Calculations with GLLB-SC in GPAW 26.7.0 supply the minimum direct gap, effective electron mass and effective hole mass of 8 crystals of two elements, which the following table sets side by side. A prior relaxation with HSE06+D3 fixes the crystal structures used here. The mean atomic mass does not come from the calculations. It follows directly from the chemical formula.

```
crystal  structure  minimum direct gap (eV)  mean atomic mass (u)  electron mass (mₑ)  hole mass (mₑ)
MoS2      P6_3/mmc                     2.15                 53.36                0.63           0.818
GaSe         P-6m2                     1.84                 74.35                0.15           0.382
Te2C      P4_2/mnm                     2.36                 89.07                0.86           0.720
TiS3        P2_1/m                     0.72                 36.01                0.77           0.710
HfS3        P2_1/m                     2.08                 68.67                0.63           0.968
SO2           Aea2                     5.35                 21.35                3.14           2.368
SnS2     CdI2 type                     3.18                 60.94                0.49           0.626
HfSe2    CdI2 type                     2.22                112.14                0.50           0.295
```

No crystal here has an effective hole mass above that of SO2, 2.368 mₑ, and none falls below that of HfSe2, 0.295 mₑ. Crystals with a larger effective electron mass mostly have a larger effective hole mass as well. With an effective electron mass of 0.86 mₑ, Te2C outranks HfS3 at 0.63 mₑ. Its effective hole mass, however, comes out smaller: 0.720 mₑ for Te2C against 0.968 mₑ for HfS3.